Minimum direct gap and energy above the bulk of sheets that contain tellurium

The following table gives calculated values for the minimum direct gap and energy above the bulk of 7 sheets that contain tellurium. All values come from rVV10 calculations performed in Quantum ESPRESSO 7.5.

| crystal | form | minimum direct gap (eV) | energy above the bulk (J/m²) |
|---|---|---|---|
| MoTeS | single layer | 1.33 | 0.58 |
| WTeSe | single layer | 1.30 | 0.50 |
| GeBi2Te4 | single layer | 1.12 | 0.44 |
| WTe2 | 3 layers | 0.93 | 0.49 |
| WMoTe4 | 3 layers | 0.89 | 0.48 |
| InGeBiTe4 | single layer | 0.67 | 0.46 |
| GeSnBi4Te8 | 2 layers | 0.55 | 0.41 |

- At the upper end of the range of energies above the bulk stands MoTeS with 0.58 J/m², and at the lower end GeSnBi4Te8 with 0.41 J/m².
- A higher energy above the bulk is usually accompanied by a larger minimum direct gap in this table.
- Not every pair follows the trend. WMoTe4, whose energy above the bulk is higher than that of GeBi2Te4 (0.48 J/m² versus 0.44 J/m²), has a minimum direct gap of 0.89 eV, which is smaller than the 1.12 eV found for GeBi2Te4.
- A mean energy above the bulk of 0.44 J/m² is found for the 3 entries that contain germanium, against 0.51 J/m² for the rest of the table.